The table holds calculated work function and density of states near the Fermi level. It covers 14 films with (100) faces. The calculations used r2SCAN in VASP 6.6.1. A relaxation with PBE preceded these calculations.

| crystal | crystal structure | film | work function (eV) | DOS within 0.2 eV of the Fermi level (states/eV per atom) |
|---|---|---|---|---|
| Nb2CN(100) | Imm2 | 6.0 Å | 4.0 | 0.60 |
| LaCu2Ge2(100) | I4/mmm | 6.4 Å | 4.0 | 0.52 |
| CoIrSiGe(100) | P2_1 | 13.9 Å | 4.6 | 0.64 |
| CuAg2Sn(100) | Pmn2_1 | 4.7 Å | 4.5 | 0.52 |
| AlSb(100) | I-4m2 | 10.9 Å | 4.2 | 0.41 |
| NaAlGe(100) | P4/nmm | 10.5 Å | 3.6 | 0.16 |
| NbNi3(100) | I4/mmm | 3.6 Å | 4.5 | 1.44 |
| Ti3Al10Ag2(100) | – | 11 Å, Ag at the surface | 4.4 | 0.53 |
| Ni2Si(100) | Pnma | 10.0 Å | 4.7 | 0.46 |
| Fe2CoNi2(100) | – | 7 Å, Co at the surface | 4.3 | 0.90 |
| IrWO4(100) | Cmmm | 6.6 Å | 6.0 | 0.54 |
| VAl3(100) | I4/mmm | 3.8 Å | 4.5 | 0.67 |
| OsB2(100) | Pmmn | 7.2 Å | 5.1 | 0.26 |
| YNi2Si2(100) | I4/mmm | 7.9 Å | 4.3 | 0.63 |

Of all entries, IrWO4(100) has the largest work function: 6.0 eV. At the other end is NaAlGe(100), with 3.6 eV. Sorting by work function gives no clear order in the density of states near the Fermi level. Split the table. The 3 crystals that contain germanium average 4.1 eV in work function. The others average 4.6 eV.